## Density of states near the Fermi level and maximum atomic spin moment of crystals that contain platinum

The table covers 16 crystals that contain platinum. Its columns give the density of states near the Fermi level and maximum atomic spin moment, computed with TPSS in VASP. The geometries come from an earlier relaxation with PBEsol. Bear in mind that the mean atomic mass is not a computed value. The formula fixes it.

| crystal | structure | DOS within 0.2 eV of the Fermi level (states/eV per atom) | mean atomic mass (u) | max. spin moment of an atom (μB) |
|---|---|---|---|---|
| Fe2Pd3Pt3 | P4mm | 0.9 | 127 | 3.250 |
| MnFe2Ni2Pt3 | Pmmm | 0.8 | 109 | 3.327 |
| CoNi6Pt | Pmm2 | 1.4 | 76 | 1.878 |
| Fe6NiPt | P4/mmm | 0.9 | 74 | 2.721 |
| MnAl5Co2AuPt | Pm | 0.4 | 70 | 1.701 |
| MnAl5Co2PtIr | Pm | 0.4 | 70 | 1.107 |
| Fe3Pt2 | I4/mmm | 0.8 | 112 | 2.759 |
| Fe2CoPt | Pmmm | 1.0 | 91 | 2.694 |
| MnPt3 | Cu3Au type | 0.7 | 160 | 3.712 |
| MnCo3Ni3Pt | P-4m2 | 1.3 | 75 | 2.876 |
| DyPtBi | half-Heusler | 2.6 | 189 | 4.586 |
| MnAl5Co2NiPt | Pm | 0.5 | 56 | 1.229 |
| Fe2Ni2Pt3Ir | Pmmm | 0.7 | 126 | 3.118 |
| MnAl5Co2CuPt | Pm | 0.5 | 57 | 1.346 |
| FeCoNiPt | Pmmm | 0.6 | 92 | 2.893 |
| NiPt | R-3m | 1.2 | 127 | 0.798 |

Crystals with a higher mean atomic mass tend to have a larger maximum atomic spin moment as well. The rule is not strict. NiPt is an exception. Its mean atomic mass is higher than that of MnCo3Ni3Pt (127 u against 75 u). Yet its maximum atomic spin moment is smaller: 0.798 μB against 2.876 μB. The mean maximum atomic spin moment is 1.346 μB for the 4 crystals that contain aluminium, and 2.884 μB for the rest.